Calculated shear modulus and elastic constant C11 of crystals of space group P-6m2 that contain iron

For each of 11 crystals of space group P-6m2 that contain iron, the table shows the shear modulus and elastic constant C11. These are calculated values (PET-OMat-S, UPET).

```
crystal    shear modulus (GPa)  C11 (GPa)
Fe2PI                    23.04      93.43
FeNiTeSe                 16.81     103.34
Fe2TeSe                  16.51     110.76
Cr3Fe3Pb2                52.07     162.18
Cr3Fe3Sn2                59.15     183.39
NbMnFe4                  62.18     195.56
ScNbFe4                  61.78     201.67
Cr3Fe3Ge2                58.29     222.06
FeCo2Pd                  49.34     229.90
FeNi2                    77.65     275.90
MnFe2Pt                  84.90     466.04
```

The shear modulus mostly goes up with the elastic constant C11. Compare FeCo2Pd and Cr3Fe3Sn2. The elastic constant C11 is 229.90 GPa for FeCo2Pd and 183.39 GPa for Cr3Fe3Sn2, so FeCo2Pd has the higher elastic constant C11. Still, its shear modulus of 49.34 GPa is lower than the 59.15 GPa of Cr3Fe3Sn2. MnFe2Pt has the highest shear modulus in the table, at 84.90 GPa. Fe2TeSe has the lowest shear modulus, at 16.51 GPa. The shear modulus has no steady trend down the group: Cr3Fe3Ge2 58.29 GPa, Cr3Fe3Sn2 59.15 GPa, Cr3Fe3Pb2 52.07 GPa.